Using GPAW 26.7.0 with MS2, the mean nearest-neighbour distance, lattice parameter c and formation energy were calculated for 9 crystals of space group P-6m2 that contain chlorine, and the results are gathered in the table.

```
crystal    mean nearest-neighbour distance (Å)  c (Å)  formation energy (eV/atom)
K3BrCl2                                  3.184  11.79                     -2.0041
Na3BrCl2                                 2.848  10.49                     -1.8320
Li3BrCl2                                 2.598   9.47                     -1.8039
LuBe2N2Cl                                1.976   8.30                     -1.0858
YBe2N2Cl                                 2.002   8.39                     -1.0391
LaBe2N2Cl                                2.049   8.64                     -0.8485
Be2GaN2Cl                                1.905   8.06                     -0.4927
Be2InN2Cl                                1.962   8.34                     -0.3927
Ag3BrCl2                                 2.794   9.89                     -0.3238
```

Broadly, crystals with a larger mean nearest-neighbour distance also tend to have a larger lattice parameter c. Still, there are departures from the trend, such as LuBe2N2Cl and Be2InN2Cl. Here LuBe2N2Cl has the larger mean nearest-neighbour distance, at 1.976 Å against 1.962 Å, while its lattice parameter c is smaller, at 8.30 Å against 8.34 Å. The largest mean nearest-neighbour distance in the table belongs to K3BrCl2 (3.184 Å), and the smallest to Be2GaN2Cl (1.905 Å).